### Table of effective electron mass and minimum direct gap for crystals that contain sulfur

This table holds calculated effective electron mass and minimum direct gap for 7 crystals that contain sulfur, obtained with PBE in VASP. Before these calculations, the crystal structures were relaxed with r2SCAN. The mean atomic mass was not a calculated result but followed from the formula.

```
crystal     structure  mean atomic mass (u)  electron mass (mₑ)  minimum direct gap (eV)
Hf2Sn2SeS7         Cm                 74.82               0.203                    0.297
ZnAg2SnS4      Pmn2_1                 66.01               0.110                    0.444
CsInMoS4        F-43m                 67.42               0.956                    1.299
CsCuMoS4        F-43m                 60.09               1.154                    1.559
CsLiMoS4        F-43m                 52.01               2.975                    1.780
CsAgMoS4        F-43m                 66.42               1.512                    1.856
Li5PS4Cl2        Amm2                 22.07               1.262                    2.889
```

At the top of the range in minimum direct gap stood Li5PS4Cl2 with 2.889 eV, and at the bottom Hf2Sn2SeS7 with 0.297 eV. Where the effective electron mass was larger, the minimum direct gap was usually larger too. A counterexample was CsLiMoS4 compared with Li5PS4Cl2. Its effective electron mass of 2.975 mₑ exceeded the 1.262 mₑ of Li5PS4Cl2, but its minimum direct gap of 1.780 eV was smaller than the 2.889 eV of Li5PS4Cl2.